# Point defects in crystals that contain silicon compared by change in volume per atom and distance to the site's neighbours

For 11 point defects in crystals that contain silicon, the change in volume per atom and distance to the site's neighbours were calculated in the unnamed code at the HSE12s level and are listed below.

| crystal | crystal structure | defect | change in volume (%) | mean distance to neighbours (Å) |
|---|---|---|---|---|
| Zr2PtIr3Si4 | P-4m2 | Hf-doped, cell of 30 atoms | -0.117 | 3.09 |
| SiO2 | C2/c | Se-doped, cell of 24 atoms | 2.520 | 1.78 |
| ZrSiO4 | I4_1/amd | V-doped, cell of 48 atoms | -1.663 | 2.09 |
| ZrCo2Si2 | I4/mmm | Na-doped, cell of 25 atoms | 1.055 | 2.96 |
| ZrNi2Si2 | I4/mmm | Fe-doped, cell of 25 atoms | -0.140 | 2.26 |
| Nb3Si | Pm-3n | Ge-doped, cell of 32 atoms | 0.408 | 2.87 |
| Y5Si3 | P6_3/mcm | Al-doped, cell of 32 atoms | 1.058 | 3.23 |
| HfNi2Si2 | I4/mmm | W-doped, cell of 45 atoms | -1.129 | 2.92 |
| Ta2Si | I4/mcm | Hf-doped, cell of 24 atoms | 0.875 | 3.03 |
| RuSi | CsCl type | Mn-doped, cell of 32 atoms | -0.990 | 2.43 |
| CuRh2Si | Heusler | Mn-doped, cell of 32 atoms | 0.894 | 2.54 |

Of all entries, Al-doped Y5Si3 has the largest distance to the site's neighbours at 3.23 Å, while Se-doped SiO2 has the smallest at 1.78 Å. Sorting by change in volume per atom does not bring the distances to the site's neighbours into any recognisable pattern.